Calculated Poisson's ratio and minimum optical phonon frequency of crystals of space group Pnma

Calculations with PBEsol in Quantum ESPRESSO 7.5 supply the Poisson's ratio and minimum optical phonon frequency of 10 crystals of space group Pnma, and these values make up the table below. It should be kept in mind that the mean atomic mass follows from the formula alone and is not a computed result.

```
crystal  mean atomic mass (u)  Poisson's ratio  min. optical phonon at Γ (cm⁻¹)
TlAgTe                 146.62            0.385                            24.22
LaGe                   105.77            0.257                            69.62
HfPdSi                 104.33            0.268                           103.76
Ba2Si                  100.92            0.280                            38.57
ZrPdSi                  75.24            0.263                           109.93
BaCl2                   69.41            0.334                            32.99
TiPdSi                  60.79            0.279                           107.24
BaH2                    46.45            0.277                            60.57
SrH2                    29.88            0.236                            80.66
CaH2                    14.03            0.216                           127.29
```

The highest Poisson's ratio in the table belongs to TlAgTe (0.385), the lowest to CaH2 (0.216). A general tendency may be observed here: the higher the Poisson's ratio, the lower, as a rule, the minimum optical phonon frequency. The tendency does not hold in every case. Compare TiPdSi and LaGe: the former has the higher Poisson's ratio (0.279 against 0.257), but its minimum optical phonon frequency is higher (107.24 cm⁻¹ against 69.62 cm⁻¹). If we separate the 3 crystals that contain hydrogen from the rest, we find a mean Poisson's ratio of 0.243 for them and of 0.295 for the others.